## Table: mean nearest-neighbour distances for crystals that contain ruthenium

We calculate mean nearest-neighbour distances for 17 crystals that contain ruthenium with LAK, using VASP, and list them below. The calculations do not produce the mean atomic mass. The formula determines it.

```
crystal               mean atomic mass (u)  mean nearest-neighbour distance (Å)
PtRu (P4/mmm)                       148.07                                 2.75
VRu (CsCl type)                      76.01                                 2.62
Al4RuOs3 (Im-3m)                     97.46                                 2.61
NbAlRu2 (Heusler)                    80.51                                 2.69
HfRu3 (Cu3Au type)                  120.42                                 2.81
NiRu (CsCl type)                     79.88                                 2.54
TaRuP (half-Heusler)                104.33                                 2.54
IrRu (WC type)                      146.64                                 2.70
IrRu3 (Pmm2)                        123.86                                 2.68
Ta3Ru (Fm-3m)                       160.98                                 2.83
CoNi2RuSi8 (P2/m)                    41.84                                 2.33
CoRu5Mo2 (Amm2)                      94.52                                 2.67
Al6Ni2Ru (P-3m1)                     42.26                                 2.46
HfRu (CsCl type)                    139.78                                 2.83
Al2Ru (Fddd)                         51.68                                 2.59
PtRu3 (Cu3Au type)                  124.57                                 2.74
TiTaCo5Ru (Pmm2)                     78.07                                 2.57
```

A larger mean nearest-neighbour distance mostly goes with a higher mean atomic mass. Compare VRu with TaRuP: the mean nearest-neighbour distance of VRu is larger at 2.62 Å (against 2.54 Å), but its mean atomic mass of 76.01 u is lower than the 104.33 u of TaRuP. Compare NbAlRu2 and IrRu. Their mean nearest-neighbour distances nearly match at 2.69 Å and 2.70 Å, while their mean atomic masses stand clearly apart at 80.51 u and 146.64 u.